**Calculated heat capacity at 300 K, transverse speed of sound, formation energy and elastic constant C33 of crystals of space group I4/mmm**

For 13 crystals of space group I4/mmm, the heat capacity at 300 K, transverse speed of sound, formation energy and elastic constant C33 were calculated with PBEsol using VASP 6.6.1, and the results are collected in the following table.

| crystal | isobaric heat capacity at 300 K (J/(K·mol of atoms)) | transverse speed of sound (km/s) | formation energy (eV/atom) | C33 (GPa) |
|---|---|---|---|---|
| Bi2TeO2 | 23.6 | 1.99 | −0.977 | 104 |
| SrPd2As2 | 25.3 | 2.21 | −0.793 | 141 |
| CaPd2Ge2 | 24.9 | 2.03 | −0.740 | 153 |
| Na2HgO2 | 22.6 | 1.95 | −1.111 | 173 |
| LuOs2Si2 | 22.6 | 2.59 | −0.696 | 292 |
| Al3Ru2 | 22.2 | 4.04 | −0.679 | 297 |
| Nb2Mo | 24.1 | 2.64 | −0.104 | 330 |
| Sc2InN3 | 20.1 | 4.75 | −1.304 | 337 |
| TiMo2 | 23.7 | 3.29 | −0.166 | 344 |
| HfCo2Si2 | 21.8 | 3.56 | −0.840 | 357 |
| NbMo2 | 23.6 | 3.27 | −0.112 | 424 |
| HfTi2C3 | 18.1 | 4.80 | −0.901 | 551 |
| WSi2 | 21.6 | 4.48 | −0.448 | 560 |

The two ends of the range in elastic constant C33 are marked by WSi2, with 560 GPa, and by Bi2TeO2, with 104 GPa. The elastic constant C33 and the transverse speed of sound broadly rise together. Where the elastic constant C33 is higher, the transverse speed of sound is usually higher too. Comparing NbMo2 with Al3Ru2 shows a departure from the tendency: NbMo2 has the higher elastic constant C33 (424 GPa versus 297 GPa) but the lower transverse speed of sound (3.27 km/s versus 4.04 km/s).